# Calculated values of maximum zone-centre phonon frequency without LO shift, minimum optical phonon frequency, density and transverse speed of sound for crystals that contain platinum

Listed below are the maximum zone-centre phonon frequency without LO shift, minimum optical phonon frequency, density and transverse speed of sound of 14 crystals that contain platinum, as calculated with PET-OMat-S in UPET.

| crystal | max. phonon at Γ, no LO shift (cm⁻¹) | min. optical phonon at Γ (cm⁻¹) | density (g/cm³) | transverse speed of sound (km/s) |
|---|---|---|---|---|
| MnCuAuPt (Pmm2) | 209 | 79 | 14.17 | 1.952 |
| MgTiPt2 (P4/mmm) | 283 | 75 | 12.11 | 2.023 |
| CoNiPt2 (I-4m2) | 200 | 128 | 15.72 | 2.232 |
| Cu3Pt (Cu3Au type) | 225 | 139 | 12.47 | 2.240 |
| Pd2Pt3RuSi3 (Amm2) | 397 | 64 | 12.36 | 2.290 |
| Fe2NiPt5 (I4/mmm) | 216 | 58 | 16.60 | 2.366 |
| MnFe4Co3Pt2 (Pm) | 281 | 76 | 11.08 | 2.468 |
| FeNiPt (P3m1) | 278 | 85 | 13.13 | 2.530 |
| Al2Ni2PtRu (P4mm) | 335 | 104 | 10.01 | 2.547 |
| CoPdPtW (Pmmm) | 203 | 40 | 15.86 | 2.572 |
| Ni4Pt3RuSi8 (Pm) | 466 | 74 | 8.71 | 2.613 |
| Al4NiPtIr2 (Pm) | 380 | 77 | 11.11 | 2.616 |
| Ti2Pt2SiGe (P-4m2) | 329 | 106 | 9.29 | 2.617 |
| Mn2FeNi4Pt (Pmm2) | 280 | 115 | 10.28 | 2.699 |

The maximum zone-centre phonon frequency without LO shift is highest for Ni4Pt3RuSi8 (466 cm⁻¹) and lowest for CoNiPt2 (200 cm⁻¹). Across the table, a higher density mostly coincides with a lower maximum zone-centre phonon frequency without LO shift. One deviation is seen for Pd2Pt3RuSi3 compared with Mn2FeNi4Pt: the density is higher for Pd2Pt3RuSi3 (12.36 g/cm³) than for Mn2FeNi4Pt (10.28 g/cm³), whereas the maximum zone-centre phonon frequency without LO shift of Pd2Pt3RuSi3 (397 cm⁻¹) is higher than that of Mn2FeNi4Pt (280 cm⁻¹). The crystals Cu3Pt and Pd2Pt3RuSi3 have nearly the same density (12.47 g/cm³ and 12.36 g/cm³) but clearly different maximum zone-centre phonon frequencies without LO shift (225 cm⁻¹ and 397 cm⁻¹).